This table lists the electron affinity, ionisation energy and minimum direct gap of 20 films with (001) faces that contain oxygen, calculated with HSE06@PBE in GPAW 26.7.0. The crystal structures were relaxed beforehand with PBEsol.

| crystal | crystal structure | film | electron affinity (eV) | ionisation energy (eV) | minimum direct gap (eV) |
|---|---|---|---|---|---|
| SiO2(001) | P4_32_12 | 7.0 Å | 3.97 | 9.448 | 5.5 |
| CsSbO2(001) | C2/c | 4.7 Å | 1.65 | 5.245 | 3.8 |
| Al2O3(001) | C2/m | 21.9 Å | 3.22 | 7.933 | 4.7 |
| Bi2O3(001) | Pccn | 5.6 Å | 4.69 | 7.224 | 2.5 |
| In2O3(001) | C2/c | 7.9 Å | 4.78 | 7.632 | 2.8 |
| HfO2(001) | rutile | 4.8 Å | 1.85 | 5.962 | 4.1 |
| SnO2(001) | Pa-3 | 10.2 Å | 6.58 | 8.608 | 2.0 |
| Ta2ZnO6(001) | C2 | 11.7 Å | 1.74 | 7.349 | 5.8 |
| BeO(001) | P4_2/mnm | 12.1 Å | 1.20 | 8.350 | 7.1 |
| NbAlO4(001) | C2/m | 18.5 Å | 2.86 | 8.140 | 5.4 |
| HfGeO4(001) | I4_1/a | 10.5 Å | 3.26 | 8.867 | 5.8 |
| ZrO2(001) | P4_2/mnm | 4.9 Å | 1.54 | 5.901 | 4.4 |
| BaO(001) | rock salt | 14.0 Å | 0.92 | 4.260 | 3.4 |
| GeO2(001) | rutile | 11.6 Å | 5.90 | 8.325 | 2.4 |
| ZnSnO3(001) | C2/m | 17.6 Å | 6.12 | 9.119 | 3.0 |
| YGaO3(001) | C2/m | 18.1 Å | 4.65 | 7.901 | 3.3 |
| ZrHfO4(001) | P2/c | 5.3 Å | 1.58 | 7.114 | 5.5 |
| MgWO4(001) | P2/c | 7.4 Å | 3.48 | 8.121 | 4.7 |
| ZnWO4(001) | P2/c | 9.9 Å | 4.29 | 9.055 | 5.0 |
| MgZnO2(001) | – | 12 Å, Zn at the surface | 4.33 | 7.223 | 2.9 |

The electron affinity and the minimum direct gap broadly move in opposite directions: where the electron affinity is larger, the minimum direct gap is usually smaller. One case that departs from this is HfGeO4(001), whose electron affinity of 3.26 eV exceeds the 0.92 eV of BaO(001), while its minimum direct gap of 5.8 eV is larger than the 3.4 eV of BaO(001). Values of the minimum direct gap lie between 2.0 eV, for SnO2(001), and 7.1 eV, for BeO(001).